Calculated band gaps of crystals of space group P-4m2 that contain sulfur

This table gives the band gaps of 7 crystals of space group P-4m2 that contain sulfur as calculated with HSE06@PBE in GPAW. Structural relaxation was not part of these runs. It had been done before, with LDA. The mean atomic mass in the table is not a calculated result but follows directly from the formula.

```
crystal  band gap (eV)  mean atomic mass (u)
Cd2TeS           1.314                    96
CdPbS2           1.718                    96
CdHgS2           1.256                    94
ZrHfS4           1.748                    66
CdZnS2           2.643                    60
Zn2SeS           2.885                    60
Zr3HfS8          1.736                    59
```

- The band gap and the mean atomic mass move mostly in opposite directions: a larger band gap usually goes with a lower mean atomic mass.
- The band gap of CdPbS2 is larger than that of CdHgS2, 1.718 eV compared with 1.256 eV, and still its mean atomic mass is higher: 96 u for CdPbS2, 94 u for CdHgS2.
- Of all crystals in the table, Zn2SeS has the largest band gap, at 2.885 eV, and CdHgS2 the smallest, at 1.256 eV.